Here we compare 10 point defects in crystals that contain sulfur. For each, the table gives the gap between filled and empty levels and change in volume per atom. These were calculated with r2SCAN, using the unnamed code.

```
crystal,crystal structure,defect,gap between filled and empty levels (eV),change in volume (%)
Li3NbS4,P-43m,16.7% Ga,2.11,6.278
AlAgS2,P3m1,25% Se,1.73,4.053
Cu2ZnSnS4,I-4,"Ga-doped, cell of 40 atoms",0.00,2.315
PtS,P4_2/mmc,"Sn-doped, cell of 32 atoms",0.02,2.128
Zn3Hg3Te2Se3S,P31m,"Al-doped, cell of 36 atoms",0.00,1.280
BeS,zinc blende,6.25% As,0.00,1.143
Zn2Cd2HgS5,R3m,"Ag-doped, cell of 40 atoms",0.00,0.602
ZnS,wurtzite,"Cr-doped, cell of 36 atoms",0.00,0.476
ScTlS2,P6_3/mmc,"Hg-doped, +1% biaxial strain in the (0001) plane, cell of 32 atoms",0.00,-0.542
Sn2Pb5Se3S4,Imm2,25% P,0.00,-1.849
```

A larger gap between filled and empty levels usually means a larger change in volume per atom in this table. The link is a tendency, not an exact one. Compare Sn-doped PtS with Ga-doped Cu2ZnSnS4. The gap between filled and empty levels of Sn-doped PtS is larger, 0.02 eV against 0.00 eV. But the change in volume per atom of Sn-doped PtS is smaller, 2.128 % against 2.315 %. The largest change in volume per atom in the table is that of Li3NbS4 with 16.7% Ga. The smallest is that of Sn2Pb5Se3S4 with 25% P.